This table holds 7 crystals of space group F222. The lattice parameter c, lattice parameter b and longitudinal speed of sound shown for each were calculated with PET-MAD-S 1.6 in UPET.

| crystal | c (Å) | b (Å) | longitudinal speed of sound (km/s) |
|---|---|---|---|
| HfNbGe4 | 8.985 | 8.7521 | 5.16 |
| ZrTiSi2Ge2 | 8.839 | 8.7010 | 6.12 |
| TiTaSi2Ge2 | 8.730 | 8.4239 | 5.97 |
| TiNbSi2Ge2 | 8.686 | 8.5046 | 6.69 |
| TaNbGe4 | 8.685 | 8.8924 | 5.28 |
| TiMoSi2Ge2 | 8.662 | 8.3453 | 6.94 |
| TiVSi2Ge2 | 8.554 | 8.2704 | 6.94 |

Take the series TiVSi2Ge2 6.94 km/s, TiNbSi2Ge2 6.69 km/s, TiTaSi2Ge2 5.97 km/s. One element goes down its group step by step, and each step lowers the longitudinal speed of sound. In most cases, the crystals whose lattice parameter b is larger are those whose longitudinal speed of sound is lower. Among the exceptions I count ZrTiSi2Ge2 and TiTaSi2Ge2. Here the crystal with the larger lattice parameter b, ZrTiSi2Ge2 (8.7010 Å against 8.4239 Å), has the higher longitudinal speed of sound (6.12 km/s against 5.97 km/s). I split the table into the 3 crystals that contain niobium and the remaining ones. Their mean longitudinal speeds of sound are 5.71 km/s and 6.49 km/s.